Crystals with the half-Heusler structure that contain bismuth: lattice parameter a, shear modulus, maximum zone-centre phonon frequency without LO shift and elastic constant C44

Here you find calculated lattice parameter a, shear modulus, maximum zone-centre phonon frequency without LO shift and elastic constant C44 for 11 crystals with the half-Heusler structure that contain bismuth. The method is PBEsol, and the program is GPAW 26.7.0.

| crystal | a (Å) | shear modulus (GPa) | max. phonon at Γ, no LO shift (cm⁻¹) | C44 (GPa) |
|---|---|---|---|---|
| VFeBi | 5.87 | 33.6 | 256 | 16.58 |
| NbFeBi | 6.01 | 63.6 | 251 | 45.69 |
| TiCoBi | 5.95 | 62.0 | 244 | 50.62 |
| LiCdBi | 6.79 | 18.1 | 223 | 22.66 |
| MgPdBi | 6.43 | 27.8 | 203 | 28.41 |
| YNiBi | 6.38 | 56.0 | 187 | 47.20 |
| LuNiBi | 6.30 | 58.2 | 184 | 51.53 |
| YPtBi | 6.64 | 46.0 | 165 | 46.28 |
| YPdBi | 6.62 | 42.8 | 164 | 43.80 |
| MgAgBi | 6.63 | 18.5 | 164 | 25.24 |
| InNiBi | 6.33 | 29.5 | 147 | 22.29 |

Compare the elastic constant C44 and shear modulus columns. Mostly, where the elastic constant C44 is higher, the shear modulus is higher too. The trend is not strict. For MgAgBi the elastic constant C44 is 25.24 GPa, for VFeBi it is 16.58 GPa. So MgAgBi has the higher elastic constant C44. But the shear modulus of MgAgBi (18.5 GPa) is lower than that of VFeBi (33.6 GPa). Compare YNiBi with NbFeBi as well. The elastic constant C44 is 47.20 GPa for YNiBi and 45.69 GPa for NbFeBi. So YNiBi has the higher elastic constant C44. But the shear modulus of YNiBi (56.0 GPa) is lower than that of NbFeBi (63.6 GPa). This is a further exception. Going down a group gives this series: YNiBi 56.0 GPa, YPdBi 42.8 GPa, YPtBi 46.0 GPa. The shear modulus shows no steady rise or fall.